## Calculated band gaps of crystals of space group P-1

For 11 crystals of space group P-1, the band gaps were calculated with PBEsol using CP2K 2026.2, and the results are given in the table. The geometries used here had been obtained beforehand by relaxation with r2SCAN. It should be kept in mind that the mean atomic mass follows from the formula and is not a calculated result.

| crystal | mean atomic mass (u) | band gap (eV) |
|---|---|---|
| NbAsO4 | 39 | 2.28 |
| Al2SiO5 | 20 | 5.71 |
| Rb4SiO4 | 48 | 2.58 |
| LiHC2O2 | 11 | 3.13 |
| RuP3 | 48 | 0.95 |
| Na4CuPdF8 | 30 | 0.92 |
| Ta2NbVSe8 | 95 | 0.00 |
| Na5H7Se4O18 | 21 | 3.42 |
| Li2VWO4 | 39 | 0.00 |
| SiGe2SnO8 | 35 | 1.84 |
| NbAlO4 | 31 | 2.78 |

An inverse relation between band gap and mean atomic mass is seen: the crystals with a larger band gap mostly show a lower mean atomic mass. Counter to the trend, Rb4SiO4 shows a mean atomic mass of 48 u, which is higher than the 30 u found for Na4CuPdF8, even though Rb4SiO4 has the larger band gap (2.58 eV against 0.92 eV). When the table is divided into the 8 crystals that contain oxygen and the others, mean band gaps of 2.72 eV and 0.62 eV are found, respectively.